Calculations with PBE, performed in VASP 6.6.1, yield the volume per atom and density of the 10 elemental crystals listed below.

| crystal | volume per atom (Å³) | density (g/cm³) |
|---|---|---|
| Ga (P-6m2) | 21.3 | 5.4 |
| Pt (Immm) | 15.8 | 20.5 |
| P (Pbcm) | 20.7 | 2.5 |
| Be (I4_1/amd) | 9.4 | 1.6 |
| Ta (P-1) | 18.6 | 16.1 |
| Ni (Pm-3m) | 12.6 | 7.7 |
| Fe (Pm-3n) | 11.5 | 8.1 |
| Ag (Cmmm) | 19.3 | 9.3 |
| F (I4_1/amd) | 5.5 | 5.7 |
| Nd (hcp) | 34.4 | 7.0 |

Of all crystals listed, Nd has the largest volume per atom (34.4 Å³) and F the smallest (5.5 Å³). A relation between the density and the volume per atom is not apparent from these data. Density is obtained as the mean atomic mass over the volume per atom. If the former is expressed in u and the latter in Å³, multiplication by 1.6605 converts the result to g/cm³.